For 10 films with (11-20) faces I ran PBE calculations in Quantum ESPRESSO. The table gives the resulting minimum direct gap, electron affinity and ionisation energy. Before computing the values, I relaxed the structures with PBEsol.

| crystal | crystal structure | film | minimum direct gap (eV) | electron affinity (eV) | ionisation energy (eV) |
|---|---|---|---|---|---|
| LaYO3(11-20) | P3m1 | 7.6 Å | 3.1 | 1.350 | 4.160 |
| CsKBr2(11-20) | – | 7 Å, Cs at the surface | 3.9 | 1.567 | 5.410 |
| SiC(11-20) | wurtzite | 10.8 Å, H-capped | 2.8 | 2.270 | 5.060 |
| NaBiS2(11-20) | R-3m | 8.1 Å | 2.0 | 2.936 | 4.765 |
| Pb2TeS(11-20) | R-3m | 4.4 Å | 1.6 | 3.266 | 4.782 |
| TlBiTeSe(11-20) | R3m | 8.7 Å | 1.1 | 3.686 | 4.563 |
| GaInSbAs(11-20) | R3m | 8.6 Å | 0.8 | 3.910 | 4.715 |
| BiSb(11-20) | R3m | 13.3 Å | 0.3 | 4.181 | 4.389 |
| CdHgTeS(11-20) | R3m | 8.7 Å | 0.9 | 4.382 | 5.318 |
| MgCdSe2(11-20) | R-3m | 7.9 Å | 0.6 | 4.433 | 5.029 |

The minimum direct gap ranges from 0.3 eV for BiSb(11-20) to 3.9 eV for CsKBr2(11-20). Where the electron affinity is larger, the minimum direct gap is mostly smaller. One exception: CsKBr2(11-20) has a larger electron affinity than LaYO3(11-20), 1.567 eV against 1.350 eV, but its minimum direct gap is larger, 3.9 eV against 3.1 eV.